**Computed density and volume per atom across crystals of space group P4/nmm**

The following values of density and volume per atom were calculated for 11 crystals of space group P4/nmm with r2SCAN, using VASP 6.6.1. The mean atomic mass is derived from the formula of each crystal and is not a calculated quantity.

\begin{tabular}{lrrr}
\hline
crystal & density (g/cm³) & volume per atom (Å³) & mean atomic mass (u) \\
\hline
Ta2Se & 12.43 & 19.63 & 147 \\
TaCN & 10.87 & 10.54 & 69 \\
LaAuSb2 & 9.09 & 26.46 & 145 \\
CuBiSeO & 8.80 & 17.34 & 92 \\
LaRuAsO & 7.54 & 18.22 & 83 \\
InSe2 & 6.36 & 23.73 & 91 \\
NiSi & 6.36 & 11.33 & 43 \\
CuO & 5.45 & 12.12 & 40 \\
SrHI & 4.47 & 26.67 & 72 \\
BaHCl & 4.07 & 23.66 & 58 \\
KZnPF & 2.90 & 22.10 & 39 \\
\hline
\end{tabular}

- In most cases, a higher density goes with a higher mean atomic mass.
- The tendency does not hold for TaCN and InSe2. The density of TaCN is higher, 10.87 g/cm³ against 6.36 g/cm³, but its mean atomic mass, 69 u, is lower than that of InSe2, 91 u.
- InSe2 is less dense than TaCN because its atoms occupy more room (23.73 Å³ against 10.54 Å³). This outweighs its heavier atoms.
- For the 3 crystals that contain selenium, the mean density is 9.20 g/cm³. For the remaining crystals it is 6.34 g/cm³.
- The highest density in the table belongs to Ta2Se, at 12.43 g/cm³. The lowest density belongs to KZnPF, at 2.90 g/cm³.